For 10 crystals of space group Cmcm, the band gap and maximum zone-centre phonon frequency without LO shift given below were calculated with PBE using the unnamed code.

| crystal | band gap (eV) | max. phonon at Γ, no LO shift (cm⁻¹) |
|---|---|---|
| VPO4 | 0.0 | 1019.08 |
| CoB | 0.0 | 683.33 |
| CuSeO4 | 0.0 | 798.47 |
| NbPO4 | 0.0 | 1016.96 |
| TaPO4 | 0.0 | 1031.41 |
| Ag2SiO3 | 1.0 | 1039.05 |
| TaCuO3 | 1.6 | 807.65 |
| CsCu2Cl3 | 1.9 | 272.08 |
| C | 2.9 | 1322.31 |
| Na2MoO4 | 4.4 | 891.28 |

Averaged over the 3 crystals that contain phosphorus, the band gap is 0.0 eV. For the remaining crystals the mean is 1.7 eV. Knowing the maximum zone-centre phonon frequency without LO shift of a crystal in this table says little about its band gap.